# Crystals with the zinc-blende structure: effective hole mass, volume per atom and maximum zone-centre phonon frequency without LO shift

For 8 crystals with the zinc-blende structure I have put together the effective hole mass, volume per atom and maximum zone-centre phonon frequency without LO shift below. None of these numbers are measured. They come from SCAN calculations run in VASP 6.6.1. The mean atomic mass is not a result of the calculations. It follows directly from the formula.

| crystal | hole mass (mₑ) | volume per atom (Å³) | mean atomic mass (u) | max. phonon at Γ, no LO shift (cm⁻¹) |
|---|---|---|---|---|
| GaAs | 0.1 | 22.7 | 72.32 | 262.8 |
| InP | 0.2 | 25.5 | 72.90 | 295.2 |
| AlSb | 0.2 | 29.4 | 74.37 | 319.6 |
| GaP | 0.2 | 20.3 | 50.35 | 359.9 |
| AlAs | 0.3 | 22.8 | 50.95 | 365.0 |
| AlP | 0.4 | 20.4 | 28.98 | 440.0 |
| SnC | 0.2 | 16.1 | 65.36 | 565.8 |
| SiC | 0.5 | 10.3 | 20.05 | 789.2 |

On the whole, the maximum zone-centre phonon frequency without LO shift goes up with the effective hole mass: where the effective hole mass is larger, the maximum zone-centre phonon frequency without LO shift is mostly higher too. Compare AlAs with SnC: the effective hole mass is 0.3 mₑ for AlAs and 0.2 mₑ for SnC, so AlAs has the larger effective hole mass. Even so, its maximum zone-centre phonon frequency without LO shift of 365.0 cm⁻¹ is lower than the 565.8 cm⁻¹ of SnC. Look at AlP 440.0 cm⁻¹, AlAs 365.0 cm⁻¹, AlSb 319.6 cm⁻¹, where just one element goes down the periodic table within its group. The maximum zone-centre phonon frequency without LO shift decreases throughout. SiC has the highest maximum zone-centre phonon frequency without LO shift in the table, at 789.2 cm⁻¹. The lowest maximum zone-centre phonon frequency without LO shift belongs to GaAs, at 262.8 cm⁻¹.